# Ionisation energy and band gap of films with (0001) faces

The table lists ionisation energy and band gap for 18 films with (0001) faces, all calculated with PBE in GPAW 26.7.0. The crystal structures used here come from relaxations done with PBEsol.

```json
[
  {"crystal": "Na3Bi(0001)", "crystal structure": "P6_3/mmc", "film": "9.6 Å", "ionisation energy (eV)": 2.8, "band gap (eV)": 0.15},
  {"crystal": "Li2MnO2(0001)", "crystal structure": "P-3m1", "film": "15.7 Å", "ionisation energy (eV)": 1.6, "band gap (eV)": 0.22},
  {"crystal": "Bi(0001)", "crystal structure": "R-3m", "film": "3.9 Å", "ionisation energy (eV)": 4.2, "band gap (eV)": 0.42},
  {"crystal": "Ba3GaN3(0001)", "crystal structure": "–", "film": "8 Å, Ga at the surface", "ionisation energy (eV)": 2.9, "band gap (eV)": 0.60},
  {"crystal": "Si(0001)", "crystal structure": "P6_3/mmc", "film": "12.6 Å, H-capped", "ionisation energy (eV)": 4.5, "band gap (eV)": 0.83},
  {"crystal": "In2O3(0001)", "crystal structure": "R-3c", "film": "7.2 Å", "ionisation energy (eV)": 6.7, "band gap (eV)": 1.67},
  {"crystal": "ScAl3O6(0001)", "crystal structure": "–", "film": "9 Å, Sc at the surface", "ionisation energy (eV)": 2.8, "band gap (eV)": 1.71},
  {"crystal": "Mg2Pt3O8(0001)", "crystal structure": "R-3m", "film": "9.7 Å", "ionisation energy (eV)": 7.3, "band gap (eV)": 1.77},
  {"crystal": "In2S3(0001)", "crystal structure": "R-3c", "film": "8.8 Å", "ionisation energy (eV)": 6.8, "band gap (eV)": 1.83},
  {"crystal": "Si3N4(0001)", "crystal structure": "–", "film": "7 Å, N at the surface", "ionisation energy (eV)": 5.6, "band gap (eV)": 1.84},
  {"crystal": "GaInO3(0001)", "crystal structure": "R-3", "film": "9.4 Å", "ionisation energy (eV)": 6.4, "band gap (eV)": 1.99},
  {"crystal": "Lu2S3(0001)", "crystal structure": "R-3c", "film": "12.0 Å", "ionisation energy (eV)": 7.1, "band gap (eV)": 2.23},
  {"crystal": "Si5Se2O8(0001)", "crystal structure": "–", "film": "9 Å, Se at the surface", "ionisation energy (eV)": 6.4, "band gap (eV)": 2.44},
  {"crystal": "AlGaO3(0001)", "crystal structure": "R-3", "film": "4.4 Å", "ionisation energy (eV)": 5.9, "band gap (eV)": 2.84},
  {"crystal": "GeO2(0001)", "crystal structure": "P3_121", "film": "7.6 Å", "ionisation energy (eV)": 8.0, "band gap (eV)": 2.85},
  {"crystal": "Si2SO3(0001)", "crystal structure": "–", "film": "7 Å, S at the surface", "ionisation energy (eV)": 6.8, "band gap (eV)": 3.07},
  {"crystal": "Al2O3(0001)", "crystal structure": "R-3c", "film": "8.7 Å", "ionisation energy (eV)": 6.6, "band gap (eV)": 4.83},
  {"crystal": "CO2(0001)", "crystal structure": "P3_221", "film": "6.1 Å", "ionisation energy (eV)": 8.7, "band gap (eV)": 5.06}
]
```

Where the ionisation energy is higher, the band gap tends to be larger as well. Against the trend, Mg2Pt3O8(0001) has a band gap of 1.77 eV, smaller than the 2.84 eV of AlGaO3(0001), even though its ionisation energy of 7.3 eV is higher than the 5.9 eV of AlGaO3(0001).